The table listed the densities of states near the Fermi level of 7 crystals that contain gallium, calculated with WC in FLEUR MaX-R8.1. Structural relaxation had been carried out earlier with a different method, rev-vdW-DF2. The column of mean atomic masses was obtained from the formulas, not from the calculations.

| crystal | DOS within 0.2 eV of the Fermi level (states/eV per atom) | mean atomic mass (u) |
|---|---|---|
| Ga2Ge2Se5 (P-3m1) | 0.185 | 75.5 |
| Ga2Ge2S5 (P-3m1) | 0.102 | 49.4 |
| GaCuO2 (P4mm) | 0.350 | 41.3 |
| Ga2Te2Se (R-3m) | 0.486 | 94.7 |
| GaGe2SbTe5 (P3m1) | 0.299 | 108.3 |
| GaAuO2 (P4mm) | 0.402 | 74.7 |
| Ga2Ge2Te5 (P-3m1) | 0.395 | 102.5 |

Sorting the crystals by density of states near the Fermi level left their values of mean atomic mass without any clear pattern. The highest density of states near the Fermi level was calculated for Ga2Te2Se, at 0.486 states/eV per atom, and the lowest density of states near the Fermi level for Ga2Ge2S5, at 0.102 states/eV per atom.